### Summary of Debye temperature, mean nearest-neighbour distance, shear modulus and bulk modulus for crystals that contain oxygen

Calculations with MACE-MPA-0+D3(BJ), carried out in MACE 0.3.16, provide the Debye temperature, mean nearest-neighbour distance, shear modulus and bulk modulus of the 11 crystals that contain oxygen listed below.

```
crystal     structure  elastic Debye temperature (K)  mean nearest-neighbour distance (Å)  shear modulus (GPa)  bulk modulus (GPa)
Ba3HfTi2O9      P-3m1                         544.40                                2.173               105.02               171.0
GeC2O6             C2                         682.60                                1.427                71.80               117.4
BaCaZr2O6       Fm-3m                         556.95                                2.267                87.33               161.8
SiGe2PbO8        Cmmm                         620.55                                1.880               114.05               201.3
Mg2Zn3CdO6         Cm                         378.61                                1.995                34.19               121.8
Zr2HfSnO8        C222                         324.25                                2.076                31.93               159.0
PaYO4        I4_1/amd                         431.97                                2.306                75.69               204.4
YTaO4            C2/m                         341.84                                1.983                38.36               148.2
Mg4ZnO5          C2/m                         788.75                                2.103               109.17               161.8
Sr2ZrTiO6        P4/m                         612.57                                2.121                99.37               163.5
TiSi3O8          P2/m                        1067.58                                1.798               185.00               273.6
```

At 1067.58 K, the Debye temperature of TiSi3O8 is the highest in this set. That of Zr2HfSnO8, at 324.25 K, is the lowest. A tendency is apparent: where the Debye temperature is higher, the shear modulus is usually higher as well. The tendency is not followed by GeC2O6 and Ba3HfTi2O9. Here GeC2O6 has the higher Debye temperature, 682.60 K compared with 544.40 K, while its shear modulus of 71.80 GPa is lower than the value of 105.02 GPa for Ba3HfTi2O9.